A table of bulk modulus, longitudinal speed of sound and shear modulus for crystals that contain gallium

We start with a table of 16 crystals that contain gallium. Its columns show the bulk modulus, longitudinal speed of sound and shear modulus, each calculated with VASP 6.6.1 at the PBEsol level.

```
crystal        structure  bulk modulus (GPa)  longitudinal speed of sound (km/s)  shear modulus (GPa)
AlGaTl2Se4         I-42m               33.29                               2.869                 16.7
AlGaIn2Se4            Pm               33.61                               3.359                 22.2
GaInBiAs            Pmm2               47.52                               3.379                 20.2
AlGaIn2Bi2As2       Pmm2               48.23                               3.531                 22.1
GaInSbP             Pmm2               57.53                               4.326                 30.1
Ga2CoIr           P4/mmm              216.55                               4.859                 61.7
Al3GaSbAs3          Amm2               64.49                               5.149                 35.6
Ga2In3P5              C2               71.75                               5.197                 39.2
AlGaIn2S6             R3               85.18                               5.344                 30.4
AlGa2As2P             Cm               75.23                               5.535                 44.5
Ga2Ru               Fddd              181.92                               5.718                 99.0
ScGaCu2O4          P-6m2              153.53                               6.394                 49.9
Al3Ga3AsP5          P3m1               83.02                               6.448                 46.7
Mg3GaC             Pm-3m               68.37                               6.517                 46.5
Nb2GaInO8             P2              188.77                               6.779                 68.2
Y2Sc5GaN8         P4/mmm              196.08                               8.601                136.6
```

Broadly speaking, where the shear modulus is higher, the longitudinal speed of sound is higher as well. Compare Ga2CoIr with AlGa2As2P. Although Ga2CoIr has the higher shear modulus of the two (61.7 GPa and 44.5 GPa), its longitudinal speed of sound of 4.859 km/s is lower than the 5.535 km/s of AlGa2As2P. The longitudinal speed of sound ranges from 2.869 km/s for AlGaTl2Se4 up to 8.601 km/s for Y2Sc5GaN8.